Calculated Grüneisen parameter, density, entropy at 298 K and longitudinal speed of sound for crystals that contain thallium

Using UPET at the PET-OMAD-S level, we computed the Grüneisen parameter, density, entropy at 298 K and longitudinal speed of sound of 11 crystals that contain thallium. The table collects these results.

\begin{tabular}{lrrrr}
\hline
crystal & Grüneisen parameter at 300 K & density (g/cm³) & entropy at 298 K (J/(K·mol of atoms)) & longitudinal speed of sound (km/s) \\
\hline
TlPd3 (I4/mmm) & 2.38 & 13.52 & 40.31 & 4.0 \\
Ca3Tl2Cd (P-3m1) & 1.60 & 6.47 & 46.44 & 3.1 \\
MgTl (CsCl type) & 1.91 & 8.07 & 47.86 & 2.5 \\
TlBr (rock salt) & 1.73 & 6.70 & 61.67 & 2.1 \\
Tl2CdTe4 (I-4) & 0.55 & 6.99 & 51.20 & 2.5 \\
TlSbTe2 (R-3m) & 1.97 & 7.49 & 52.91 & 2.8 \\
CaTl3 (Cu3Au type) & 2.23 & 10.05 & 54.59 & 2.4 \\
TlI (rock salt) & 1.94 & 6.78 & 64.62 & 1.9 \\
Y3Zn2Tl (P-3m1) & 1.43 & 7.13 & 44.27 & 3.7 \\
KTlO2 (R-3m) & 1.71 & 7.34 & 28.98 & 4.1 \\
Sc3TlC (Pm-3m) & 1.18 & 6.41 & 28.23 & 5.7 \\
\hline
\end{tabular}

Compare the entropy at 298 K with the longitudinal speed of sound: where the first is higher, the second is usually lower. TlSbTe2 and MgTl go against this. The entropy at 298 K is higher for TlSbTe2 (52.91 J/(K·mol of atoms)) than for MgTl (47.86 J/(K·mol of atoms)), whereas the longitudinal speed of sound of TlSbTe2, 2.8 km/s, is higher than that of MgTl, 2.5 km/s. The longitudinal speed of sound is highest for Sc3TlC, at 5.7 km/s, and lowest for TlI, at 1.9 km/s.